# Crystals of space group R3 that contain tellurium and their band gaps

The calculations cover 8 crystals of space group R3 that contain tellurium. They were run with HSE06@PBE in GPAW 26.7.0. The table collects the resulting band gaps. The geometries come from an earlier relaxation with PBEsol. Unlike the other columns, the mean atomic mass is not computed. It is taken from the formula.

| crystal | mean atomic mass (u) | band gap (eV) |
|---|---|---|
| Al2Te3 | 87 | 1.4 |
| ZnCd5Te6 | 116 | 1.5 |
| Zn3TeO6 | 42 | 3.1 |
| Mg6TeSeS4 | 40 | 3.6 |
| Zn3TeS2 | 65 | 2.0 |
| MgZn5Te6 | 93 | 2.2 |
| Zn6TeSeS4 | 61 | 2.5 |
| Cd6TeSeS4 | 84 | 1.6 |

Look at the band gap and the mean atomic mass side by side. Where the band gap is larger, the mean atomic mass is mostly lower. One exception is MgZn5Te6 against Cd6TeSeS4. MgZn5Te6 has the larger band gap (2.2 eV against 1.6 eV). Yet its mean atomic mass is higher: 93 u against 84 u. Of all crystals in the table, Mg6TeSeS4 has the largest band gap, at 3.6 eV. The smallest band gap belongs to Al2Te3, at 1.4 eV.